# Computed volume per atom and minimum direct gap across crystals of four elements

The table below lists the volume per atom and minimum direct gap of 14 crystals of four elements, all calculated with r2SCAN in VASP.

| crystal | volume per atom (Å³) | minimum direct gap (eV) |
|---|---|---|
| Y2TaNbO8 (P2) | 12.26 | 4.267 |
| Zr2HfSiO8 (Amm2) | 10.75 | 4.203 |
| Li8TiSnO8 (Amm2) | 10.13 | 4.103 |
| Ca2ZnCl2O2 (I4/mmm) | 16.43 | 3.655 |
| Na2GaInS4 (I-4) | 24.56 | 2.858 |
| K2InBO4 (F-43m) | 15.93 | 2.686 |
| ScAlGaN3 (P3m1) | 9.71 | 2.443 |
| MgZn2Se2S (Imm2) | 22.70 | 2.363 |
| CaHfPb2O6 (P4mm) | 14.63 | 2.118 |
| RbYSO (Pmm2) | 28.43 | 1.813 |
| GaInCdSe4 (I-4) | 27.45 | 1.648 |
| ScCdS2Cl (P2/m) | 23.33 | 1.647 |
| ScGe3H3S6 (R3m) | 25.04 | 1.498 |
| BeAg2SnSe4 (I-42m) | 24.47 | 0.159 |

Crystals with a larger volume per atom tend to have a smaller minimum direct gap, though not in every case. An example that goes the other way: the volume per atom of Na2GaInS4 (24.56 Å³) is larger than that of CaHfPb2O6 (14.63 Å³), and still Na2GaInS4 has a larger minimum direct gap, 2.858 eV compared with 2.118 eV. RbYSO and BeAg2SnSe4 form another exception. The volume per atom of RbYSO is 28.43 Å³ and that of BeAg2SnSe4 is 24.47 Å³, so RbYSO has the larger volume per atom of the two. Its minimum direct gap, however, is larger: 1.813 eV for RbYSO against 0.159 eV for BeAg2SnSe4.